## Density and mean nearest-neighbour distance of crystals of space group P4_2/mnm

Below are 7 crystals of space group P4_2/mnm with their density and mean nearest-neighbour distance. The values come from LAK calculations run in VASP.

```
crystal  density (g/cm³)  mean nearest-neighbour distance (Å)
PbBr2              5.052                                 3.07
PbCl2              4.429                                 2.92
Ir                21.461                                 2.68
BiO2               8.412                                 2.25
ZnBi2O6            8.085                                 2.11
SnO2               6.819                                 2.07
MgO                2.703                                 1.95
```

Among these crystals, PbBr2 has the largest mean nearest-neighbour distance (3.07 Å) and MgO the smallest mean nearest-neighbour distance (1.95 Å). The density does not follow the mean nearest-neighbour distance in any consistent way here.